### Calculated electron affinity, minimum direct gap, mean nearest-neighbour distance and ionisation energy of films with (100) faces

Below are 15 films with (100) faces. Their electron affinity, minimum direct gap, mean nearest-neighbour distance and ionisation energy were calculated using PBE as implemented in SIESTA.

| crystal | crystal structure | film | electron affinity (eV) | minimum direct gap (eV) | mean nearest-neighbour distance (Å) | ionisation energy (eV) |
|---|---|---|---|---|---|---|
| KClO3(100) | Pnma | 6.9 Å | 1.155 | 5.36 | 1.8045 | 6.49 |
| HfO2(100) | P4_2/nmc | 3.6 Å | 2.215 | 3.96 | 1.9958 | 6.13 |
| Na5Br4Cl(100) | I4/mmm | 8.4 Å | 1.906 | 3.78 | 2.8649 | 5.68 |
| ZrO2(100) | P4_2/nmc | 16.3 Å | 2.171 | 3.36 | 2.0658 | 5.51 |
| HfTiO4(100) | – | 8 Å, O at the surface | 3.754 | 3.29 | 1.9114 | 6.73 |
| GeO2(100) | P4_12_12 | 5.0 Å | 4.977 | 3.23 | 1.8006 | 8.21 |
| AlGaO3(100) | C2/m | 11.8 Å | 4.274 | 2.96 | 1.8293 | 7.21 |
| ZrTiO4(100) | Pmma | 5.8 Å | 4.085 | 2.54 | 1.9326 | 6.26 |
| Zn4CdTe5(100) | I-4m2 | 4.4 Å | 2.925 | 2.39 | 2.6464 | 5.32 |
| Pb2SeS(100) | Pmmn | 4.3 Å | 3.006 | 1.90 | 2.7881 | 4.74 |
| SnSiO4(100) | P-42_1m | 8.9 Å | 5.974 | 1.37 | 1.8216 | 7.35 |
| InAlN2(100) | Pna2_1 | 8.6 Å | 4.270 | 1.17 | 1.9169 | 5.27 |
| Al2GaAs3(100) | I-4m2 | 6.0 Å | 4.748 | 0.69 | 2.4869 | 5.13 |
| In3Sb2As(100) | I-4m2 | 6.9 Å | 4.124 | 0.65 | 2.7976 | 4.52 |
| InTe(100) | I4/mcm | 12.9 Å | 4.398 | 0.46 | 3.0427 | 4.85 |

The ionisation energy generally runs against the mean nearest-neighbour distance: where one is larger, the other is usually lower. One exception is Na5Br4Cl(100), whose mean nearest-neighbour distance of 2.8649 Å is larger than the 2.4869 Å of Al2GaAs3(100), whilst its ionisation energy, 5.68 eV, is higher than 5.13 eV.